Here we compare 17 films with (111) faces in terms of their surface energy and mean nearest-neighbour distance. The values were computed with MEAM, using LAMMPS 22 Jul 2025.

| crystal | crystal structure | film | surface energy (J/m²) | mean nearest-neighbour distance (Å) |
|---|---|---|---|---|
| Zr(111) | fcc | 12.9 Å | 2.06 | 3.205 |
| Ti(111) | fcc | 4.7 Å | 2.05 | 2.922 |
| Al(111) | fcc | 11.6 Å | 0.63 | 2.860 |
| TiPd3(111) | Cu3Au type | 8.9 Å | 2.03 | 2.748 |
| Ir(111) | fcc | 15.5 Å | 2.84 | 2.715 |
| Mo(111) | bcc | 5.4 Å | 2.96 | 2.693 |
| Rh(111) | fcc | 19.7 Å | 2.60 | 2.687 |
| VPt3(111) | Cu3Au type | 9.0 Å | 2.06 | 2.675 |
| FePd3(111) | Cu3Au type | 4.5 Å | 1.77 | 2.668 |
| W(111) | bcc | 10.9 Å | 4.01 | 2.637 |
| Ni3Pt(111) | Cu3Au type | 10.6 Å | 1.61 | 2.535 |
| Cu(111) | fcc | 12.4 Å | 1.17 | 2.525 |
| TiNi3(111) | Cu3Au type | 6.2 Å | 2.10 | 2.512 |
| Fe3Ni(111) | Cu3Au type | 8.3 Å | 2.00 | 2.508 |
| Ni(111) | fcc | 10.0 Å | 1.60 | 2.471 |
| TiCo3(111) | Cu3Au type | 6.1 Å | 2.38 | 2.470 |
| Co(111) | fcc | 8.1 Å | 1.92 | 2.456 |

Knowing the mean nearest-neighbour distance of a crystal here tells us little about its surface energy, since the two do not appear to be related in any clear way. The surface energy spans a range from 0.63 J/m² for Al(111) to 4.01 J/m² for W(111).